### Calculated formation energy, volume per atom and band gap of crystals that contain sulfur

The table lists the formation energy, volume per atom and band gap of 6 crystals that contain sulfur. We calculate all values with PBEsol in the unnamed code.

| crystal | structure | formation energy (eV/atom) | volume per atom (Å³) | band gap (eV) |
|---|---|---|---|---|
| Zn5HgS6 | P3m1 | -0.70 | 20.1 | 0.96 |
| NiWS4 | P2/c | -0.43 | 15.8 | 0.00 |
| Sc2S3 | C2/m | -1.93 | 20.6 | 0.97 |
| Be2InCuS4 | I-42m | -0.77 | 17.2 | 1.63 |
| Cu3AsSe3S | R3m | -0.15 | 20.2 | 0.00 |
| BaSrCu2S2F2 | P4mm | -2.11 | 17.2 | 1.63 |

Of all entries, Cu3AsSe3S shows the highest formation energy, at -0.15 eV/atom, while BaSrCu2S2F2 shows the lowest formation energy, at -2.11 eV/atom. A higher formation energy mostly goes with a smaller band gap in this set. Be2InCuS4 and Sc2S3 illustrate a departure: the formation energy is -0.77 eV/atom for Be2InCuS4 and -1.93 eV/atom for Sc2S3, but the band gap of Be2InCuS4 (1.63 eV) is larger than that of Sc2S3 (0.97 eV).